Elastic constant C44 and maximum zone-centre phonon frequency without LO shift across crystals with the Heusler structure

For 8 crystals with the Heusler structure, we calculated the elastic constant C44 and maximum zone-centre phonon frequency without LO shift with LDA in SIESTA 5.4.2, and the results are gathered in the table below.

```
crystal	C44 (GPa)	max. phonon at Γ, no LO shift (cm⁻¹)
Li2MgPb	45.5	342.56
AlRu2W	130.2	324.75
Li2CdPb	43.0	319.99
NaLi2Pb	28.6	300.86
Li2InPb	33.2	296.63
NiAg2Sn	54.3	177.91
CsNa2As	3.6	146.86
CsNa2Bi	9.1	131.63
```

There is a general tendency for the maximum zone-centre phonon frequency without LO shift to be higher in crystals whose elastic constant C44 is higher. Not every pair follows this. Although NiAg2Sn has a higher elastic constant C44 than Li2CdPb (54.3 GPa against 43.0 GPa), its maximum zone-centre phonon frequency without LO shift is lower (177.91 cm⁻¹ against 319.99 cm⁻¹). For the 4 crystals that contain lead, the mean maximum zone-centre phonon frequency without LO shift comes to 315.01 cm⁻¹. The remaining crystals average 195.29 cm⁻¹. Li2MgPb has the highest maximum zone-centre phonon frequency without LO shift of the table, 342.56 cm⁻¹. At the other end is CsNa2Bi, with 131.63 cm⁻¹.